# Density, volume per atom and formation energy for crystals that contain oxygen

This table holds calculated density, volume per atom and formation energy of 11 crystals that contain oxygen. Method: SevenNet-0, program: SevenNet. Mean atomic masses come from the formulas, not from the calculations.

```
crystal	structure	mean atomic mass (u)	density (g/cm³)	volume per atom (Å³)	formation energy (eV/atom)
LiTi2InO6	R3	31	4.7	11.2	-2.59
PtIrO4	P-42_1m	75	11.1	11.2	-0.64
LiZr2AlO6	P4/mmm	31	3.8	13.6	-2.24
NaCaHfNbO6	F-43m	43	5.3	13.4	-2.87
KBaGeO3F	P-6m2	45	3.4	22.3	-2.22
LaOF	R-3m	58	6.0	16.2	-3.88
Sr2ZrTiO6	P4mm	41	5.0	13.7	-3.19
Li8SiGeO8	Amm2	16	2.7	9.7	-2.20
YNbO4	I-4m2	41	4.4	15.3	-3.03
YGaO3	R3c	41	5.9	11.7	-2.70
SrEuO2	P4/mmm	68	6.6	17.0	-2.77
```

Crystals with a higher mean atomic mass mostly have a higher density as well. KBaGeO3F does not fit this trend. Its mean atomic mass is higher than that of LiTi2InO6 (45 u against 31 u), yet its density is lower (3.4 g/cm³ against 4.7 g/cm³). The less dense crystal is KBaGeO3F, despite its heavier atoms. Its volume per atom of 22.3 Å³, against 11.2 Å³ for LiTi2InO6, outweighs the extra mass. The 3 crystals that contain lithium have a mean density of 3.7 g/cm³, the others one of 6.0 g/cm³. PtIrO4 has the highest density in the table, 11.1 g/cm³, and Li8SiGeO8 the lowest, 2.7 g/cm³. Some of these crystals exist only on paper. Calculations like these do not tell whether all of them can be made.